### Computed refractive index and band gap for crystals of two elements

We calculated the refractive index and band gap of 6 crystals of two elements with EV93, running the calculations in VASP 6.6.1. The table gathers the results. The structures used here were relaxed beforehand with r2SCAN, another method. The mean atomic mass was not calculated in the usual sense. You can get it from the formula alone.

\begin{tabular}{lrrrr}
\hline
crystal & structure & long-wavelength refractive index & band gap (eV) & mean atomic mass (u) \\
\hline
ZnSe & wurtzite & 2.495 & 2.016 & 72.18 \\
ZnS & R3m & 2.296 & 2.917 & 48.72 \\
GeSe2 & I-42d & 2.525 & 2.021 & 76.86 \\
CaF2 & Pnma & 1.533 & 8.358 & 26.02 \\
ZnS & wurtzite & 2.294 & 2.930 & 48.72 \\
BaO & rock salt & 2.003 & 2.483 & 76.66 \\
\hline
\end{tabular}

- Sort the rows by mean atomic mass and the band gap mostly drops as you go, so a higher mean atomic mass usually means a smaller band gap.
- GeSe2 and ZnSe run against this tendency. GeSe2 has the higher mean atomic mass of the two (76.86 u and 72.18 u), while its band gap is larger (2.021 eV and 2.016 eV).
- The largest band gap belongs to CaF2 (8.358 eV), the smallest to ZnSe (2.016 eV).